Crystals of three elements compared by maximum atomic spin moments

Calculations with PBE+U, run in VASP 6.6.1, provide the maximum atomic spin moments of the 11 crystals of three elements in the table below. Before these calculations, the crystal structures were relaxed with PBEsol. The mean atomic mass in the table follows from the formula rather than from the calculations.

```json
[
  {"crystal": "BiFeO3 (cubic perovskite)", "max. spin moment of an atom (μB)": 4.4, "mean atomic mass (u)": 63},
  {"crystal": "TiNbO4 (P2_1/c)", "max. spin moment of an atom (μB)": 0.5, "mean atomic mass (u)": 34},
  {"crystal": "BiFeO3 (R3m)", "max. spin moment of an atom (μB)": 4.4, "mean atomic mass (u)": 63},
  {"crystal": "MnInF4 (P-43m)", "max. spin moment of an atom (μB)": 4.6, "mean atomic mass (u)": 41},
  {"crystal": "MgCoF4 (Cmmm)", "max. spin moment of an atom (μB)": 2.8, "mean atomic mass (u)": 27},
  {"crystal": "MnTlF4 (P-43m)", "max. spin moment of an atom (μB)": 4.1, "mean atomic mass (u)": 56},
  {"crystal": "YCrO3 (Pnma)", "max. spin moment of an atom (μB)": 2.9, "mean atomic mass (u)": 38},
  {"crystal": "NaCrS2 (P-3m1)", "max. spin moment of an atom (μB)": 3.1, "mean atomic mass (u)": 35},
  {"crystal": "BaMnO3 (P6_3/mmc)", "max. spin moment of an atom (μB)": 3.0, "mean atomic mass (u)": 48},
  {"crystal": "Ca2Mn3O8 (C2/m)", "max. spin moment of an atom (μB)": 3.1, "mean atomic mass (u)": 29},
  {"crystal": "Gd2SeO2 (P-3m1)", "max. spin moment of an atom (μB)": 6.8, "mean atomic mass (u)": 85}
]
```

The smallest maximum atomic spin moment belongs to TiNbO4 (0.5 μB), the largest maximum atomic spin moment to Gd2SeO2 (6.8 μB). In most cases, a crystal with a higher mean atomic mass also shows a larger maximum atomic spin moment. Compare YCrO3 with Ca2Mn3O8: the mean atomic mass is 38 u for YCrO3 and 29 u for Ca2Mn3O8, while the maximum atomic spin moment is 2.9 μB and 3.1 μB. So the crystal with the higher mean atomic mass here has the smaller maximum atomic spin moment.